We calculate lattice parameter a and density for 6 crystals of space group P4/mmm that contain copper with SG4, using VASP 6.6.1, and list them below. The mean atomic mass is not a calculated result. It follows from the formula.

```
crystal    a (Å)  density (g/cm³)  mean atomic mass (u)
Ti3Cu2Mo  3.1435            6.972                  61.1
Sc2GaCu   4.6278            5.267                  55.8
AlCuPd2   3.9423            9.393                  75.8
TaAl2Cu   3.9325            8.486                  74.6
TaCo2Cu   3.7888           12.569                  90.6
TaCuIr2   3.9718           18.384                 157.2
```

In this set, lattice parameters a do not follow densities in any clear way. Of all entries, Sc2GaCu has the largest lattice parameter a, 4.6278 Å, and Ti3Cu2Mo the smallest, 3.1435 Å.